Results for crystals with the half-Heusler structure that contain phosphorus: lattice parameter a and electronic permittivity

Below are the lattice parameter a and electronic permittivity of 6 crystals with the half-Heusler structure that contain phosphorus. None of these values is measured: each was calculated with PBEsol, using VASP 6.6.1.

```json
[
  {"crystal": "TiCoP", "a (Å)": 5.3887, "electronic relative permittivity": 18.113},
  {"crystal": "ZrCoP", "a (Å)": 5.6394, "electronic relative permittivity": 17.465},
  {"crystal": "LiZnP", "a (Å)": 5.6765, "electronic relative permittivity": 9.991},
  {"crystal": "TaRuP", "a (Å)": 5.7950, "electronic relative permittivity": 19.127},
  {"crystal": "LiMgP", "a (Å)": 5.9685, "electronic relative permittivity": 7.017},
  {"crystal": "NaSrP", "a (Å)": 6.9803, "electronic relative permittivity": 6.103}
]
```

On the whole, the electronic permittivity is lower where the lattice parameter a is larger. The trend does not hold everywhere. Compare TaRuP and ZrCoP, with a lattice parameter a of 5.7950 Å and 5.6394 Å respectively. Although TaRuP has the larger lattice parameter a, its electronic permittivity of 19.127 is higher than the 17.465 found for ZrCoP. ZrCoP and LiZnP have nearly the same lattice parameter a (5.6394 Å and 5.6765 Å), but clearly different values of electronic permittivity: 17.465 and 9.991.